The following table gives the ionisation energy, electron affinity and minimum direct gap of 11 films with (110) faces, as calculated with PBE+D3(BJ) in CP2K.

```
crystal        crystal structure              film  ionisation energy (eV)  electron affinity (eV)  minimum direct gap (eV)
GeSn(110)            zinc blende  10.8 Å, H-capped                   4.435                    3.95                     0.52
InP(110)             zinc blende             8.4 Å                   5.331                    4.07                     1.26
LiGaO2(110)               P4/mmm             4.2 Å                   5.879                    4.68                     1.60
ZnCdTe2(110)               I-42d             8.9 Å                   5.221                    3.50                     1.72
Ge(110)                  diamond   4.0 Å, H-capped                   4.902                    3.13                     2.12
SiC(110)             zinc blende   9.3 Å, H-capped                   5.106                    2.88                     2.23
In2Si2O7(110)               C2/m            10.3 Å                   7.391                    5.32                     2.24
RbKIBr(110)               P4/mmm             7.1 Å                   5.804                    1.67                     4.14
CaHF(110)           half-Heusler             9.5 Å                   4.883                    0.65                     4.44
KF(110)                rock salt             3.8 Å                   5.811                    1.02                     4.79
LiCl(110)              rock salt             9.0 Å                   6.612                    1.62                     4.99
```

Among these crystals, GeSn(110) had the smallest minimum direct gap (0.52 eV) and LiCl(110) the largest (4.99 eV). The minimum direct gap and the electron affinity tended to move in opposite directions: where the minimum direct gap was larger, the electron affinity was usually smaller. This did not hold for In2Si2O7(110) and GeSn(110). The minimum direct gap of In2Si2O7(110), 2.24 eV, exceeded that of GeSn(110), 0.52 eV, but the electron affinity of In2Si2O7(110) was larger, at 5.32 eV against 3.95 eV. LiCl(110) and CaHF(110) also departed from the tendency: the minimum direct gap of LiCl(110) was larger (4.99 eV compared with 4.44 eV), but its electron affinity (1.62 eV) was larger than the electron affinity of CaHF(110) (0.65 eV). With values of minimum direct gap of 2.23 eV and 2.24 eV, SiC(110) and In2Si2O7(110) were almost alike in this respect, yet their electron affinity was clearly different: 2.88 eV for SiC(110) and 5.32 eV for In2Si2O7(110).